## Computed densities, crystals of space group Imma

The table below lists the densities of 17 crystals of space group Imma, which we calculate with PBEsol in the unnamed code. The formula gives the mean atomic mass, so no calculation enters it. Calculations of this kind do not show whether all of these crystals can be made, and some of them exist only on paper.

```
crystal     density (g/cm³)  mean atomic mass (u)
MgAlGaO4              4.399                    26
VO2                   2.958                    28
ZrSi2N4               4.781                    29
Ge2SiN4               5.806                    33
ScGaN2                5.722                    36
ScAlGa                4.555                    47
Y2Cu2SeSO2            6.097                    56
Cd2SnO4               6.932                    58
CsWSbO6               6.461                    59
BaHfSn2O7             7.569                    60
KBiS2                 5.055                    78
HfWS4                 7.080                    82
Fe2RuSn3              8.757                    95
HfMnCo               12.158                    97
InAg                  9.162                   111
LaIn2                 7.479                   123
PtSnTe4               7.520                   137
```

The table shows a tendency for density and mean atomic mass to rise together. One departure is seen for Y2Cu2SeSO2, whose density of 6.097 g/cm³ is higher than the 5.055 g/cm³ of KBiS2, while its mean atomic mass of 56 u is lower than the 78 u of KBiS2. KBiS2 is less dense than Y2Cu2SeSO2 even though its atoms are heavier. The reason is that they take up more room: 25.6 Å³ per atom against 15.2 Å³. HfMnCo shows the highest density in the table, at 12.158 g/cm³, while VO2 has the lowest, at 2.958 g/cm³. The density of BaHfSn2O7 (7.569 g/cm³) is close to that of PtSnTe4 (7.520 g/cm³), while their mean atomic masses differ clearly: 60 u against 137 u. The 3 crystals that contain hafnium have a mean density of 8.936 g/cm³, the others one of 6.120 g/cm³.